Density of states near the Fermi level and surface energy computed for films that contain bismuth

Calculations with PBEsol in SIESTA 5.4.2 give the density of states near the Fermi level and surface energy of the 15 films that contain bismuth shown in the table.

| crystal | crystal structure | film | DOS within 0.2 eV of the Fermi level (states/eV per atom) | surface energy (J/m²) |
|---|---|---|---|---|
| Ti3Nb3Bi2(10-10) | R32 | 6.5 Å | 0.918 | 1.815 |
| NiPdBi2(11-20) | P-3m1 | 6.4 Å | 0.842 | 1.048 |
| LiLaBi2(100) | P4/nmm | 9.1 Å | 0.507 | 1.016 |
| GaCu2Bi(11-20) | P-6m2 | 6.1 Å | 0.608 | 0.984 |
| PdBi2(110) | C2/m | 8.2 Å | 0.544 | 0.910 |
| PtBi(10-10) | NiAs type | 11.3 Å | 0.492 | 0.873 |
| MnBi(10-10) | NiAs type | 3.7 Å | 0.484 | 0.855 |
| NaYBi(100) | I4/mmm | 9.6 Å | 0.782 | 0.711 |
| Ni3Bi4(001) | C2/m | 16.3 Å | 0.615 | 0.656 |
| ScBi(001) | rock salt | 14.9 Å | 0.176 | 0.626 |
| LiPd2Bi(110) | P4/mmm | 9.7 Å | 0.366 | 0.594 |
| LiBi2(010) | Cmcm | 22.9 Å | 0.364 | 0.581 |
| InAgBi(100) | Imm2 | 6.4 Å | 0.342 | 0.497 |
| GaBi(110) | zinc blende | 6.7 Å | 0.162 | 0.450 |
| GaInBiSb(11-20) | R3m | 6.8 Å | 0.092 | 0.424 |

At one end of the surface energy range stands Ti3Nb3Bi2(10-10) with 1.815 J/m². At the other end stands GaInBiSb(11-20) with 0.424 J/m². A higher surface energy mostly goes with a higher density of states near the Fermi level in this table. The trend does not hold for every pair. LiLaBi2(100) has the higher surface energy (1.016 J/m² against 0.711 J/m²), yet its density of states near the Fermi level is lower than that of NaYBi(100) (0.507 states/eV per atom against 0.782 states/eV per atom). Another counterexample follows from the values for PtBi(10-10) and Ni3Bi4(001). The surface energy is 0.873 J/m² for PtBi(10-10) and 0.656 J/m² for Ni3Bi4(001), and the density of states near the Fermi level is 0.492 states/eV per atom for PtBi(10-10) and 0.615 states/eV per atom for Ni3Bi4(001), so PtBi(10-10) has the higher surface energy but its density of states near the Fermi level is lower.